Calculated volume per atom, density of states near the Fermi level and density of crystals that contain palladium

The following values of volume per atom, density of states near the Fermi level and density were obtained from revPBE calculations in SIESTA for 11 crystals that contain palladium. The mean atomic mass follows from the chemical formula alone and is not a result of the calculations. Whether all of these crystals can actually be made is not settled by calculations of this kind, and some exist only on paper.

| crystal | mean atomic mass (u) | volume per atom (Å³) | DOS within 0.2 eV of the Fermi level (states/eV per atom) | density (g/cm³) |
|---|---|---|---|---|
| Ni3Pd2RuSi3 (Amm2) | 64 | 12.86 | 0.5 | 8.2 |
| Ni3PdSi3Ge (Pm) | 55 | 13.58 | 0.3 | 6.7 |
| LiPd3 (Cu3Au type) | 82 | 14.96 | 1.0 | 9.0 |
| CoPdPt2Si2Ge2 (I4mm) | 95 | 15.02 | 0.2 | 10.5 |
| SrYPd4C4 (F222) | 65 | 15.17 | 0.5 | 7.1 |
| ZnAl2Pd (Heusler) | 56 | 15.33 | 0.5 | 6.1 |
| PdPtSi2 (Pmn2_1) | 89 | 15.47 | 0.3 | 9.6 |
| TiPdSi (F222) | 61 | 15.49 | 0.9 | 6.5 |
| TiPdPt2Si4 (Pm) | 82 | 15.69 | 0.6 | 8.7 |
| Pd2Ge (P6_3/mmc) | 95 | 15.77 | 0.6 | 10.0 |
| Al2AgPd (Heusler) | 67 | 15.81 | 0.2 | 7.0 |

The table shows a tendency for the density to be higher in crystals whose mean atomic mass is higher. The tendency does not hold for every pair. For Al2AgPd, the mean atomic mass is higher than for Ni3Pd2RuSi3 (67 u and 64 u), but the density is lower (7.0 g/cm³ and 8.2 g/cm³). The lower density of Al2AgPd compared with Ni3Pd2RuSi3 arises because its atoms occupy more room (15.81 Å³ against 12.86 Å³ per atom). This outweighs their greater mass. The density is highest for CoPdPt2Si2Ge2, at 10.5 g/cm³, and lowest for ZnAl2Pd, at 6.1 g/cm³. The mean density is 9.6 g/cm³ for the 3 crystals that contain platinum and 7.6 g/cm³ for the others.